The table lists volume per atom and Poisson's ratio for 7 crystals that contain indium. We compute all values with revPBE+D3(BJ) in SIESTA.

```
crystal,structure,volume per atom (Å³),Poisson's ratio
In2SeS,P-3m1,27.7,0.284
InP,zinc blende,25.6,0.302
In4AsP3,P-43m,26.3,0.303
In2AsP,P-4m2,27.0,0.304
In4SbP3,P-43m,27.7,0.307
In4As3P,P-43m,27.8,0.308
In3SbAsP,Imm2,29.5,0.309
```

We see a general tendency for a higher Poisson's ratio to go with a larger volume per atom. Not every pair follows the pattern. For In4AsP3 and In2SeS, the Poisson's ratios are 0.303 and 0.284, so In4AsP3 has the higher Poisson's ratio, yet the volumes per atom are 26.3 Å³ and 27.7 Å³, and the volume per atom of In4AsP3 is the smaller one. For the 4 entries that contain arsenic, the mean Poisson's ratio comes to 0.306. The other entries give 0.298.